# Computed density and volume per atom for crystals of space group R-3m that contain carbon

Using UPET at the PET-OMAD-S level, I obtained the density and volume per atom of 8 crystals of space group R-3m that contain carbon, as listed below.

```
crystal	density (g/cm³)	volume per atom (Å³)
Hf4CN3	13.75	11.589
Hf3Nb2C5	11.10	11.687
Nb2CN	8.12	10.833
Nb4C3	7.86	12.301
Zr4CN3	7.23	12.024
Ti4CN3	5.41	9.420
Ti2CN	5.29	9.559
BaC2	4.82	18.544
```

The volume per atom and the density do not appear to be related in any clear way here. The relation I rely on is that density equals mean atomic mass over volume per atom. In u and Å³ this ratio times 1.6605 is the density in g/cm³. The density ranges from 4.82 g/cm³ for BaC2 up to 13.75 g/cm³ for Hf4CN3.